Each of the 11 films that contain magnesium in the table was calculated with LDA in VASP 6.6.1, and the rows give the resulting band gap, electron affinity and ionisation energy. Lattice and atomic positions were taken from an earlier relaxation carried out with PBE.

```
crystal           crystal structure    film  band gap (eV)  electron affinity (eV)  ionisation energy (eV)
CaMg2Bi2(11-20)               P-3m1   9.6 Å            0.6                     3.8                    4.37
MgZnSe2(10-10)               P6_3mc   7.2 Å            1.7                     4.4                    6.15
SrMg2N2(11-20)                P-3m1   7.3 Å            0.7                     3.0                    3.64
Mg2Sn2As3(11-20)                R3m   8.1 Å            0.4                     4.3                    4.71
MgBe3O4(11-20)                 P3m1   7.2 Å            3.9                     2.4                    6.32
MgSiO3(11-20)                   R3c   4.9 Å            3.1                     3.5                    6.64
MgTe(110)               zinc blende   6.9 Å            2.3                     3.6                    5.88
Mg2AsI(11-20)                   R3m   8.8 Å            1.2                     4.1                    5.28
MgSiN2(100)                  Pna2_1  10.6 Å            2.1                     2.9                    5.07
MgSn2O3(010)                 P2_1/m   8.0 Å            1.4                     3.5                    4.94
MgCdTe2(11-20)                  R3m   9.3 Å            1.7                     4.1                    5.78
```

Crystals with a larger band gap tend to have a higher ionisation energy as well. The band gap of SrMg2N2(11-20) is larger than that of Mg2Sn2As3(11-20), 0.7 eV compared with 0.4 eV, and still its ionisation energy is lower: 3.64 eV for SrMg2N2(11-20), 4.71 eV for Mg2Sn2As3(11-20). Averaged over the 3 crystals that contain oxygen, the ionisation energy is 5.97 eV, and over the remaining ones it is 5.11 eV.